## Band gaps in a set of crystals that contain lead

This table gathers calculated band gaps for 7 crystals that contain lead. The calculations were done in GPAW 26.7.0 with PW91. Before these calculations, the structures were relaxed with a different method, PBE. The mean atomic mass simply follows from each formula and does not come from the calculations.

```
crystal       structure  mean atomic mass (u)  band gap (eV)
HfSnPb2O6          Pmm2                  80.8          2.223
Rb2PbO3          Cmc2_1                  71.0          1.343
GaIr2Pb           P-6m2                 165.3          0.000
Si2Sn3Pb3          P3m1                 129.2          0.000
SrSc2PbO6           R32                  48.1          0.450
TiSnPb2O6          Amm2                  67.7          1.972
Si6Ge4SnPbC4         Pm                  52.1          0.000
```

We see no clear link between the band gap and the mean atomic mass among these crystals. The 4 crystals that contain oxygen have a mean band gap of 1.497 eV, the others one of 0.000 eV.